**Longitudinal speed of sound, elastic constant C44 and minimum optical phonon frequency of crystals of space group P4/nmm**

The table below lists the longitudinal speed of sound, elastic constant C44 and minimum optical phonon frequency of 10 crystals of space group P4/nmm, all calculated with MACE-MPA-0 in MACE 0.3.16.

```
crystal   longitudinal speed of sound (km/s)  C44 (GPa)  min. optical phonon at Γ (cm⁻¹)
BaIrGe                                  2.55        6.0                             54.6
LiNdSO                                  5.24       33.8                             78.7
HfTaN                                   4.42       55.5                             56.3
ZrNiGe2                                 5.32       93.0                             93.8
ThCo2As2                                4.80       73.6                             70.7
MoSiAs                                  6.46       97.1                            118.7
KCeTiO4                                 5.46       35.5                             49.7
TaSiSb                                  5.57      112.0                             88.9
YScN2                                   8.43      140.3                            104.4
BaMgGa                                  3.24       16.6                             61.6
```

As a rule of thumb, the minimum optical phonon frequency tends to be higher where the elastic constant C44 is higher. There are exceptions. Not every crystal fits, though. HfTaN has a higher elastic constant C44 than LiNdSO (55.5 GPa against 33.8 GPa), yet a lower minimum optical phonon frequency (56.3 cm⁻¹ against 78.7 cm⁻¹). Comparing KCeTiO4 with BaMgGa gives a further exception. Although KCeTiO4 has the higher elastic constant C44 of the two (35.5 GPa versus 16.6 GPa), its minimum optical phonon frequency is lower: 49.7 cm⁻¹ for KCeTiO4 and 61.6 cm⁻¹ for BaMgGa. No crystal here goes above the minimum optical phonon frequency of MoSiAs, which is 118.7 cm⁻¹, or below that of KCeTiO4, which is 49.7 cm⁻¹.